The phonon-limited resistivity at 300 K and basal-plane product of resistivity and mean free path of 11 crystals that contain aluminium follow, all computed in the unnamed plane-wave code with PBEsol.

```
crystal   structure  resistivity from phonons at 300 K (μΩ cm)  basal-plane product of resistivity and mean free path (×10⁻¹⁶ Ω m²)
Al4Cu        I4/mmm                                       4.66                                                                  6.6
Al5Ag        P4/mmm                                       4.83                                                                  5.8
Al4Cu          I4/m                                       5.07                                                                  7.4
Al2Cu     CdI2 type                                       5.34                                                                  8.9
Al3Ag         P-6m2                                       6.63                                                                  7.8
Al3Cu2        P-3m1                                       7.39                                                                 12.6
AlCu           P3m1                                       8.00                                                                 10.3
Ti2AlRu3     P4/mmm                                       9.78                                                                 13.4
TiAl       I4_1/amd                                      27.80                                                                 25.9
Zr2TiAl      P4/mmm                                      51.50                                                                  7.8
Ti2Al      P6_3/mmc                                      54.06                                                                 13.6
```

Across the table, phonon-limited resistivities at 300 K and basal-plane products of resistivity and mean free path mostly rise together. Exceptions exist, among them Zr2TiAl and Al3Cu2. The phonon-limited resistivity at 300 K of Zr2TiAl is higher (51.50 μΩ cm versus 7.39 μΩ cm), while its basal-plane product of resistivity and mean free path is smaller (7.8 ×10⁻¹⁶ Ω m² versus 12.6 ×10⁻¹⁶ Ω m²).

The 4 crystals that contain titanium have a mean basal-plane product of resistivity and mean free path of 15.2 ×10⁻¹⁶ Ω m², the rest 8.5 ×10⁻¹⁶ Ω m². The basal-plane product of resistivity and mean free path is largest for TiAl, at 25.9 ×10⁻¹⁶ Ω m², and smallest for Al5Ag, at 5.8 ×10⁻¹⁶ Ω m².